The formation energy and elastic constant C33 of 7 crystals of space group R3m were computed at the SevenNet-0 level with SevenNet 0.13.0. The table below collects the results.

| crystal | formation energy (eV/atom) | C33 (GPa) |
|---|---|---|
| HgPbTeSe | -0.30 | 44 |
| Ga5SbP2N2 | -0.09 | 89 |
| TiCrCo2Sb2 | -0.32 | 173 |
| MgZnCd2O4 | -1.50 | 191 |
| CoNi2RuSi8 | -0.42 | 201 |
| Zn2Ga2CdO6 | -1.52 | 256 |
| YSc2Al2N5 | -1.48 | 447 |

Of all entries, the formation energy of Ga5SbP2N2 was highest (-0.09 eV/atom), and that of Zn2Ga2CdO6 was lowest (-1.52 eV/atom). Formation energy and elastic constant C33 tended to move in opposite directions: where the formation energy was higher, the elastic constant C33 was mostly lower.

One exception was Ga5SbP2N2: its formation energy was higher than that of HgPbTeSe (-0.09 eV/atom against -0.30 eV/atom), yet its elastic constant C33 was higher (89 GPa against 44 GPa). MgZnCd2O4 and YSc2Al2N5 had nearly the same formation energy (-1.50 eV/atom and -1.48 eV/atom), but their elastic constant C33 differed clearly (191 GPa against 447 GPa).